Minimum direct gap, electron affinity and ionisation energy of films with (110) faces

The table below lists the minimum direct gap, electron affinity and ionisation energy of 6 films with (110) faces, which we calculate with HSEsol in the unnamed code. We relax the crystal structures with r2SCAN before these calculations.

```
crystal       crystal structure    film  minimum direct gap (eV)  electron affinity (eV)  ionisation energy (eV)
K2SiF6(110)               Fm-3m  11.4 Å                    8.974                     1.0                   9.947
ThSiO4(110)            I4_1/amd  10.1 Å                    5.762                     2.3                   8.104
LaNiBi(110)        half-Heusler   7.0 Å                    0.246                     3.4                   3.638
ThCl4(110)             I4_1/amd  11.9 Å                    5.314                     3.8                   9.128
InAgSe2(110)              I-42d   6.6 Å                    2.248                     4.1                   6.301
CdGeAs2(110)              I-42d   8.4 Å                    1.431                     4.2                   5.423
```

The table shows a tendency for ionisation energy and minimum direct gap to rise together. Compare ThCl4(110) with ThSiO4(110): ThCl4(110) has the higher ionisation energy, 9.128 eV against 8.104 eV, while its minimum direct gap of 5.314 eV is smaller than the 5.762 eV of ThSiO4(110). K2SiF6(110) shows the largest minimum direct gap in the table, at 8.974 eV, while LaNiBi(110) has the smallest, at 0.246 eV.